For 8 crystals that contain vanadium, the formation energy and band gap were obtained from SCAN+rVV10 calculations carried out with VASP, and the results are collected in the following table.

```
crystal	structure	formation energy (eV/atom)	band gap (eV)
HfVF6	Fm-3m	-3.7379	2.21
LaVO4	I4_1/amd	-3.3924	3.40
Zr2V2C3N	R-3m	-0.8306	0.00
V4C3	Cmmm	-0.6045	0.00
NbV5C3	P31m	-0.5472	0.00
ScVO4	I4_1/amd	-3.2459	2.99
YVO4	I4_1/amd	-3.4027	3.30
VTe2	CdI2 type	-0.3828	0.00
```

Replacing one element by its heavier congeners gives ScVO4 2.99 eV, YVO4 3.30 eV, LaVO4 3.40 eV, and the band gap increases each time. A higher formation energy is usually accompanied by a smaller band gap in this table. An exception is LaVO4 compared with HfVF6. Its formation energy is higher: -3.3924 eV/atom versus -3.7379 eV/atom. Its band gap is larger: 3.40 eV versus 2.21 eV. Those 3 crystals in the table that contain oxygen average 3.23 eV in band gap, while the others average 0.44 eV.